# Computed mean nearest-neighbour distance and density across crystals that contain nickel

For 15 crystals that contain nickel, the mean nearest-neighbour distance and density were calculated with HSE06, using the unnamed plane-wave code, and the results are collected in the table. No calculation enters the mean atomic mass, which follows from the composition given by each formula.

```
crystal     structure  mean atomic mass (u)  mean nearest-neighbour distance (Å)  density (g/cm³)
InNi6Sn         P-6m2                 73.21                                2.541             9.69
CoNi2W2Si4       P3m1                 72.93                                2.328             8.80
HfAlNi2       Heusler                 80.71                                2.622             9.66
CoNiGe2        Pmc2_1                 65.72                                2.312             8.45
NiPdGe2        Pmc2_1                 77.59                                2.397             8.84
FeCoNi4Pt3         Cm                103.87                                2.571            13.16
Ti2NiMo        P4/mmm                 62.59                                2.663             7.14
Mg2ZnNiO4          Pm                 29.58                                1.969             4.16
Nb5VNi2         P-4m2                 79.11                                2.551             8.45
Ni3Pd3C2           C2                 64.92                                1.922             9.52
NiO          P4_2/mmc                 37.35                                1.867             6.40
Al4Ni3Ag        Im-3m                 48.98                                2.556             6.33
NiS         rock salt                 45.38                                2.343             5.86
Ni2BC            Amm2                 35.05                                1.795             7.37
Ni5AuSn6          R-3                100.22                                2.559             9.36
```

The mean nearest-neighbour distance spans from 1.795 Å for Ni2BC to 2.663 Å for Ti2NiMo. As a rule, where the mean atomic mass is higher, the mean nearest-neighbour distance is larger too. The mean atomic mass of NiPdGe2 is higher than that of Ti2NiMo, 77.59 u compared with 62.59 u, and still its mean nearest-neighbour distance is smaller: 2.397 Å for NiPdGe2, 2.663 Å for Ti2NiMo. Another case of this kind involves CoNi2W2Si4 and Al4Ni3Ag. Although CoNi2W2Si4 has the higher mean atomic mass of the two, 72.93 u compared with 48.98 u, its mean nearest-neighbour distance of 2.328 Å is smaller than the value of 2.556 Å found for Al4Ni3Ag.